**Computed mean nearest-neighbour distance and surface energy for a set of films that contain magnesium**

The table below collects the calculated mean nearest-neighbour distance and surface energy of 12 films that contain magnesium, obtained with SevenNet-0 in SevenNet.

| crystal | crystal structure | film | mean nearest-neighbour distance (Å) | surface energy (J/m²) |
|---|---|---|---|---|
| MgZnO2(11-20) | R-3m | 7.6 Å | 2.061 | 1.800 |
| MgGeN2(100) | Pna2_1 | 13.7 Å | 1.894 | 1.570 |
| MgTi2O5(001) | Cmcm | 5.0 Å | 1.827 | 1.060 |
| MgF2(001) | rutile | 7.7 Å | 1.933 | 1.009 |
| MgS(10-10) | P6_3mc | 10.4 Å | 2.392 | 0.675 |
| MgZnF4(100) | P-42_1m | 4.7 Å | 1.957 | 0.553 |
| MgMnS2(010) | Cm | 5.5 Å | 2.424 | 0.489 |
| MgPbSeS(11-20) | P-6m2 | 5.9 Å | 2.654 | 0.408 |
| CaMg2(10-10) | P6_3/mmc | 16.2 Å | 3.241 | 0.396 |
| MgCdSeS(11-20) | P3m1 | 6.3 Å | 2.489 | 0.388 |
| MgTe(10-10) | wurtzite | 7.9 Å | 2.734 | 0.275 |
| MgCd3Te2Se2(11-20) | P3m1 | 4.5 Å | 2.645 | 0.170 |

The surface energy ranges from 0.170 J/m² for MgCd3Te2Se2(11-20) to 1.800 J/m² for MgZnO2(11-20). As a rule, the surface energy tends to be lower where the mean nearest-neighbour distance is larger.

For CaMg2(10-10), the mean nearest-neighbour distance of 3.241 Å exceeds the 2.645 Å of MgCd3Te2Se2(11-20), yet its surface energy is higher, 0.396 J/m² against 0.170 J/m², contrary to the trend. Another counterexample involves MgZnO2(11-20) and MgTi2O5(001). The mean nearest-neighbour distance of MgZnO2(11-20) is larger, at 2.061 Å against 1.827 Å for MgTi2O5(001), whereas its surface energy, 1.800 J/m², is higher than that of MgTi2O5(001), 1.060 J/m². Splitting the table, the 3 crystals that contain selenium average 0.322 J/m² in surface energy, and the rest 0.870 J/m².